Table of minimum direct gaps: crystals that contain silver

Calculated with PW91 in VASP 6.6.1, the minimum direct gaps of 11 crystals that contain silver are collected in the table below. Structures come from a prior relaxation with PBEsol. The mean atomic mass column is derived from each formula rather than computed.

| crystal | structure | minimum direct gap (eV) | mean atomic mass (u) |
|---|---|---|---|
| AlAgO2 | P6_3/mmc | 2.7 | 41.71 |
| ScAgGe2O6 | R-3 | 2.2 | 39.41 |
| AlAgGe2O6 | R-3 | 2.1 | 37.61 |
| TaNbAg2O6 | R-3 | 1.5 | 58.56 |
| LiAgP2S6 | C2 | 1.5 | 36.91 |
| AgAuRe2O8 | I-4 | 1.2 | 67.10 |
| Ga2CuAgO4 | P-6m2 | 1.2 | 46.86 |
| InAgGe2O6 | R-3 | 1.2 | 46.39 |
| AgBiTeSe | R3m | 0.9 | 130.86 |
| Ba2AgSb | Heusler | 0.5 | 126.07 |
| TlAgGe2O6 | R-3 | 0.5 | 55.35 |

Split by whether they contain oxygen, the crystals differ in mean minimum direct gap: 1.6 eV for those 8, 1.0 eV for the others. In most pairs, the crystal with the higher mean atomic mass has the smaller minimum direct gap. Compare AlAgO2 with LiAgP2S6: the mean atomic mass is 41.71 u against 36.91 u, while the minimum direct gap is 2.7 eV against 1.5 eV, so AlAgO2 has the larger minimum direct gap despite the higher mean atomic mass.